This section reports calculated mean nearest-neighbour distance and formation energy for 11 crystals that contain magnesium. All values come from PET-MAD-S 1.6 calculations carried out in UPET.

| crystal | structure | mean nearest-neighbour distance (Å) | formation energy (eV/atom) |
|---|---|---|---|
| Mg5Cd3S8 | P-4 | 2.4668 | -1.3610 |
| Mg4TeSeS2 | P3m1 | 2.5124 | -1.4389 |
| MgHg4Te5 | I-4m2 | 2.8307 | -0.3857 |
| Mg5Te3Se2 | R-3m | 2.8557 | -1.1549 |
| MgZnHgTe3 | C222 | 2.7336 | -0.6189 |
| MgSn4Te4Se | I4mm | 3.0028 | -0.4310 |
| Mg10AlIn3 | Cm | 2.9114 | -0.0988 |
| Mg5TeS4 | R-3m | 2.6479 | -1.5200 |
| MgZn3Te4 | P6_3mc | 2.6668 | -0.7016 |
| Mg2Cd | antifluorite | 2.9144 | 0.0563 |
| MgHg3Pb2S6 | P4/mmm | 2.7132 | -0.5126 |

In terms of mean nearest-neighbour distance, MgSn4Te4Se (3.0028 Å) and Mg5Cd3S8 (2.4668 Å) mark the two ends of the range. There is a general tendency for the formation energy to be higher where the mean nearest-neighbour distance is larger, although the pattern is not strict. An exception is Mg5Te3Se2 compared with MgHg3Pb2S6: although the mean nearest-neighbour distance of Mg5Te3Se2 is larger (2.8557 Å against 2.7132 Å), its formation energy is lower (-1.1549 eV/atom against -0.5126 eV/atom). Mg5TeS4 and MgZn3Te4 are practically level in mean nearest-neighbour distance, with 2.6479 Å and 2.6668 Å, yet their formation energy differs clearly, being -1.5200 eV/atom for the former and -0.7016 eV/atom for the latter.